Computed density and elastic constant C11 for crystals that contain oxygen

Here are 8 crystals that contain oxygen. Their density and elastic constant C11 were calculated with PBEsol in VASP 6.6.1. Only the mean atomic mass is not a calculated value. It follows from the formula.

```json
[
  {"crystal": "TlBiO3 (cubic perovskite)", "density (g/cm³)": 10.0, "C11 (GPa)": 213.1, "mean atomic mass (u)": 92.3},
  {"crystal": "SnO2 (I4_1/amd)", "density (g/cm³)": 6.1, "C11 (GPa)": 291.8, "mean atomic mass (u)": 50.2},
  {"crystal": "AgPO3 (Fd-3m)", "density (g/cm³)": 6.4, "C11 (GPa)": 318.9, "mean atomic mass (u)": 37.4},
  {"crystal": "Ti2SnPbO6 (Fm-3m)", "density (g/cm³)": 7.2, "C11 (GPa)": 319.4, "mean atomic mass (u)": 51.8},
  {"crystal": "Mg5ZnO6 (P4/mmm)", "density (g/cm³)": 4.2, "C11 (GPa)": 330.7, "mean atomic mass (u)": 23.6},
  {"crystal": "Lu2ScAlO6 (P4/mmm)", "density (g/cm³)": 7.8, "C11 (GPa)": 343.7, "mean atomic mass (u)": 51.8},
  {"crystal": "BaCaHf2O6 (P4/mmm)", "density (g/cm³)": 7.5, "C11 (GPa)": 362.1, "mean atomic mass (u)": 63.0},
  {"crystal": "Sr2HfNbO6 (P4/mmm)", "density (g/cm³)": 6.7, "C11 (GPa)": 384.2, "mean atomic mass (u)": 54.3}
]
```

There is no clear relation between the mean atomic mass and the elastic constant C11 in this table.